# Crystals of space group P-6m2 compared by effective hole mass and band gap

Below are calculated values of effective hole mass and band gap for 9 crystals of space group P-6m2. The calculations used PBE in Quantum ESPRESSO.

\begin{tabular}{lrr}
\hline
crystal & hole mass (mₑ) & band gap (eV) \\
\hline
Pb6TeSe4S & 0.38 & 0.88 \\
Ca5ZnO6 & 3.76 & 2.36 \\
Y2GaInO6 & 1.23 & 2.20 \\
MgSc2SiO6 & 1.84 & 2.18 \\
KMg4AsO3 & 0.83 & 1.27 \\
Y2ScAlO6 & 1.51 & 3.14 \\
Y2Se2S & 0.30 & 0.90 \\
KPb2PCl2 & 0.62 & 0.43 \\
InAlN2 & 0.61 & 0.66 \\
\hline
\end{tabular}

Where the effective hole mass is larger, the band gap is mostly larger too. Compare KPb2PCl2 with Y2Se2S. The effective hole mass of KPb2PCl2 is larger, at 0.62 mₑ versus 0.30 mₑ. Its band gap, at 0.43 eV versus 0.90 eV, is smaller all the same. Of all entries, Ca5ZnO6 shows the largest effective hole mass (3.76 mₑ). The smallest effective hole mass belongs to Y2Se2S (0.30 mₑ).

Measured band gaps are usually larger than those from PBE. Some of these crystals exist only on paper. The calculations do not tell which of them can be made.